Crystals that contain platinum: maximum atomic spin moments from calculations

For 13 crystals that contain platinum we calculated the maximum atomic spin moments with LAK in VASP, and the table collects the results. Before any of this, the structures had already been relaxed with PBEsol. The column with the mean atomic mass needs no calculation at all. You can read it off the formula.

\begin{tabular}{lrr}
\hline
crystal & mean atomic mass (u) & max. spin moment of an atom (μB) \\
\hline
MnFeNiPt (R3m) & 91.14 & 3.65 \\
Ni2Pt (P-3m1) & 104.16 & 0.92 \\
NiPt2 (fluorite) & 149.62 & 1.20 \\
FePd2Pt (Pmmm) & 115.94 & 3.42 \\
CoCuPt (Imm2) & 105.85 & 2.18 \\
FeNi2Pt (P2/m) & 92.08 & 3.22 \\
MnFe2Ni5Pt4 (Pmmm) & 103.37 & 3.85 \\
VNiPt (P4/nmm) & 101.57 & 0.83 \\
GdYPt2Bi2 (R3m) & 175.71 & 6.78 \\
CoNiPt (Imm2) & 104.24 & 2.14 \\
Al2CoPt (P2\_1) & 76.99 & 1.31 \\
CeGa3Pt (I-4m2) & 108.87 & 0.91 \\
Co4PtGe (P-6m2) & 83.91 & 2.05 \\
\hline
\end{tabular}

The mean atomic mass and the maximum atomic spin moment seem unrelated for these crystals, at least in any way the table makes clear. MnFe2Ni5Pt4 and VNiPt have nearly the same mean atomic mass, 103.37 u and 101.57 u, but their maximum atomic spin moment differs clearly: 3.85 μB against 0.83 μB. If we split the table, the 4 crystals that contain iron average 3.54 μB in maximum atomic spin moment, and the others average 2.04 μB.